# Calculated volume per atom, shear modulus and transverse speed of sound for crystals that contain silicon

This table holds calculated volume per atom, shear modulus and transverse speed of sound for 13 crystals that contain silicon. The method was PET-OMat-S, and the program was UPET.

```
crystal        structure  volume per atom (Å³)  shear modulus (GPa)  transverse speed of sound (km/s)
NiPd3Si8           Pm-3m                  15.6                11.11                               1.4
CrFe4SiB2         I4/mcm                   9.8               116.58                               4.1
VSiGe               F222                  13.8               112.85                               4.3
Pt6Si3Ge            C2/m                  15.6                65.10                               2.1
W3MoSi7Ge           Amm2                  13.9               152.73                               4.1
Ni3Ru2Si10          Immm                  14.1                40.24                               2.8
TiTaSi2             Pmmm                  15.3                69.03                               3.0
ZrHfTi2Si4            Pm                  16.2                89.23                               3.9
CoNi2RuSi8          Cmmm                  13.7                43.29                               2.9
LiFe3Co3SiGe3        R3m                  12.3                74.55                               3.2
Si3Sn2C3              Cm                  15.5                69.58                               3.8
NiPd3PtSi5          P4mm                  13.8                10.61                               1.1
Si3Sb4              P31c                  30.2                14.32                               1.8
```

As a rule, though not in every case, the crystals with a higher transverse speed of sound also have a higher shear modulus. The tendency fails for VSiGe and W3MoSi7Ge: transverse speed of sound 4.3 km/s against 4.1 km/s, shear modulus 112.85 GPa against 152.73 GPa. The crystal with the higher transverse speed of sound, VSiGe, has the lower shear modulus. The transverse speed of sound averages 2.0 km/s among the 4 crystals that contain nickel and 3.4 km/s among the rest. The transverse speed of sound is highest for VSiGe and lowest for NiPd3PtSi5.